## Gallium vacancies and their outward shift of the neighbours and maximum shift of a host atom

This table holds the outward shift of the neighbours and maximum shift of a host atom of 10 gallium vacancies. The numbers come from GFN1-xTB calculations run in tblite 0.8.0.

```
crystal      crystal structure                                                                             defect  mean outward shift of neighbours (Å)  max. shift of a host atom (Å)
Ga3AlAs4                 P-4m2  Ga vacancy (site 2 of 2), +1% biaxial strain in the (001) plane, cell of 31 atoms                                -0.128                          0.130
Al3Ga3SbAs5               P3m1                                         Ga vacancy (site 3 of 3), cell of 35 atoms                                -0.155                          0.158
AlGa2InAsP3                 Pm                                         Ga vacancy (next to 4 P), cell of 31 atoms                                -0.046                          0.159
GaAlAs2                     Cm                                         Ga vacancy (site 2 of 3), cell of 23 atoms                                -0.140                          0.168
AlGa2As3                  Imm2                                                       Ga vacancy, cell of 29 atoms                                -0.181                          0.201
Ga5BAs6                   Pmm2                                         Ga vacancy (site 3 of 3), cell of 23 atoms                                -0.164                          0.207
Al3Ga3As4P2               P3m1                                         Ga vacancy (site 2 of 3), cell of 35 atoms                                -0.199                          0.249
Ga3InAs4                  Amm2                                         Ga vacancy (site 2 of 2), cell of 31 atoms                                -0.163                          0.264
Al2GaBAs4                   Pm                                                       Ga vacancy, cell of 31 atoms                                -0.345                          0.475
Al2Ga3SbAs4                R3m                                         Ga vacancy (site 1 of 3), cell of 29 atoms                                -0.494                          0.601
```

Of all crystals in the table, the Ga vacancy in AlGa2InAsP3 has the largest outward shift of the neighbours (-0.046 Å). The Ga vacancy in Al2Ga3SbAs4 has the smallest outward shift of the neighbours (-0.494 Å). Compare the maximum shift of a host atom and outward shift of the neighbours columns. Mostly, where the maximum shift of a host atom is larger, the outward shift of the neighbours is smaller. Take the Ga vacancy in Ga3InAs4 and the Ga vacancy in AlGa2As3. The maximum shift of a host atom of the Ga vacancy in Ga3InAs4 is larger (0.264 Å vs. 0.201 Å), but its outward shift of the neighbours is larger (-0.163 Å vs. -0.181 Å). This goes against the trend.